## Computed minimum optical phonon frequency, maximum zone-centre phonon frequency without LO shift and formation energy of selected crystals of space group Pmm2

Calculations with PET-OMat-S in UPET supplied the minimum optical phonon frequency, maximum zone-centre phonon frequency without LO shift and formation energy shown below for 14 crystals of space group Pmm2.

```
crystal       min. optical phonon at Γ (cm⁻¹)  max. phonon at Γ, no LO shift (cm⁻¹)  formation energy (eV/atom)
CoNiCu2                                 112.5                                 272.9                        0.10
Mn2Fe3Ni3                               105.4                                 284.6                        0.02
Hf3Nb5N8                                 95.1                                 640.1                       -1.34
FeCoNi3Pt3                               86.0                                 244.4                       -0.12
NiCuAuPt                                 81.3                                 214.2                       -0.05
NiCu5Sn2                                 76.7                                 221.6                       -0.03
AlGaSbAs                                 68.5                                 329.9                       -0.25
MgZnTeSe                                 57.4                                 271.5                       -0.80
TiAgIrMo                                 57.2                                 248.1                       -0.06
TiGeSnC                                  48.0                                 578.5                        0.33
InTlAsP                                  42.2                                 273.9                       -0.03
La2Al3Sn                                 40.1                                 390.5                       -0.56
Ga4In4Sb5As3                             28.4                                 218.7                       -0.15
Ga5InSb5N                              -127.6                                 310.7                        0.05
```

Across the table, the maximum zone-centre phonon frequency without LO shift does not follow the formation energy in any evident way. The formation energy is highest for TiGeSnC and lowest for Hf3Nb5N8, the two values being 0.33 eV/atom and -1.34 eV/atom.

In the table of phonon frequencies, a negative value denotes an imaginary frequency, which indicates that the structure is not stable in this form.